Crystals of space group P4/nmm that contain palladium: volume per atom, elastic constant C11, longitudinal speed of sound and elastic constant C44

This table lists the volume per atom, elastic constant C11, longitudinal speed of sound and elastic constant C44 of 6 crystals of space group P4/nmm that contain palladium, calculated with PET-OMat-S in UPET.

\begin{tabular}{lrrrr}
\hline
crystal & volume per atom (Å³) & C11 (GPa) & longitudinal speed of sound (km/s) & C44 (GPa) \\
\hline
NiPd & 13.1 & 265.18 & 5.03 & 103 \\
CoPdGe & 13.9 & 189.45 & 4.80 & 43 \\
CoNiPd4 & 13.9 & 258.60 & 4.79 & 94 \\
EuPd2Ge2 & 19.7 & 118.18 & 3.75 & 33 \\
Ag2AuPdSn2 & 20.1 & 99.73 & 3.11 & 9 \\
LaPdSb2 & 26.0 & 102.78 & 3.48 & 21 \\
\hline
\end{tabular}

As a tendency, the volume per atom is smaller for crystals whose elastic constant C11 is higher. One case that departs from this is LaPdSb2, whose elastic constant C11 of 102.78 GPa exceeds the 99.73 GPa of Ag2AuPdSn2, while its volume per atom of 26.0 Å³ is larger than the 20.1 Å³ of Ag2AuPdSn2. LaPdSb2 shows the largest volume per atom in the set, 26.0 Å³, while NiPd shows the smallest, 13.1 Å³.